### Table of formation energy and volume per atom for crystals that contain zirconium

The formation energy and volume per atom shown here were obtained from PBEsol calculations in VASP for 11 crystals that contain zirconium. No calculation was needed for the mean atomic mass, as it was obtained from the formula of each crystal.

| crystal | formation energy (eV/atom) | mean atomic mass (u) | volume per atom (Å³) |
|---|---|---|---|
| ZrVSi4 (P2) | -0.56 | 42.4 | 14.39 |
| Zr4GeSb7 (Pm) | -0.64 | 107.5 | 22.75 |
| ZrHfTa2Si4 (Pm) | -0.72 | 93.0 | 15.94 |
| Zr2W3N5 (I4/mmm) | -0.73 | 80.4 | 10.71 |
| Ca4Zr3HfTe12 (P-1) | -1.09 | 107.2 | 29.76 |
| Zr2CN (P4/nmm) | -1.48 | 52.1 | 12.30 |
| ZrTi4N5 (Immm) | -1.91 | 35.3 | 9.86 |
| Zr2GeSnO8 (P2/m) | -2.59 | 41.8 | 11.83 |
| Ca2ZrSnO6 (Pm) | -2.76 | 38.6 | 13.68 |
| Zr2TiO6 (Immm) | -3.29 | 36.3 | 10.28 |
| La2MgZrO6 (P2_1/c) | -3.43 | 48.9 | 13.05 |

I found that a larger volume per atom usually went together with a higher mean atomic mass. Ca2ZrSnO6 and Zr2W3N5 went against this. With 13.68 Å³, Ca2ZrSnO6 had a larger volume per atom than Zr2W3N5, which had 10.71 Å³. Even so, the mean atomic mass of Ca2ZrSnO6, 38.6 u, was lower than that of Zr2W3N5, 80.4 u.

A second departure from the tendency appeared for ZrVSi4 against Zr2CN. The larger volume per atom belonged to ZrVSi4 (14.39 Å³, compared with 12.30 Å³ for Zr2CN), but the mean atomic mass we calculated for ZrVSi4 (42.4 u) is lower than that for Zr2CN (52.1 u). The 3 crystals that contain nitrogen had a mean volume per atom of 10.96 Å³, while the mean for the remaining crystals was 16.46 Å³.